**Mean nearest-neighbour distance, density and formation energy for a set of crystals that contain indium**

This table holds calculated mean nearest-neighbour distance, density and formation energy for 8 crystals that contain indium. The calculations used PBE and were run in VASP. Mean atomic masses are given from the formula and are not calculation results. PBE tends to overestimate volumes slightly. As a result, densities come out slightly low.

```
crystal             mean nearest-neighbour distance (Å)  density (g/cm³)  formation energy (eV/atom)  mean atomic mass (u)
InPt6P (P4/mmm)                                  2.7696            17.15                      -0.133                164.53
Ga2InAu3Sb2 (Pmm2)                               2.6538             9.12                      -0.057                136.09
La3InB (Pm-3m)                                   2.8890             5.93                      -0.180                108.47
AlIn2Sb2As (P3m1)                                2.6734             4.97                      -0.173                 95.84
InNi (WC type)                                   2.6704             8.57                       0.054                 86.76
In6SbAsP4 (C2)                                   2.6177             4.90                      -0.194                 84.12
AlInFe2Cu2 (P-6m2)                               2.4512             7.51                       0.080                 63.43
AlGa4In3N8 (R-3m)                                2.1810             7.28                       0.067                 47.65
```

The mean atomic mass and the mean nearest-neighbour distance tend to increase together in this table. Ga2InAu3Sb2 and AlIn2Sb2As go against this tendency. Ga2InAu3Sb2 has the higher mean atomic mass of the two (136.09 u against 95.84 u). Yet its mean nearest-neighbour distance is smaller: 2.6538 Å against 2.6734 Å. La3InB has the largest mean nearest-neighbour distance in the table, at 2.8890 Å. AlGa4In3N8 has the smallest, at 2.1810 Å.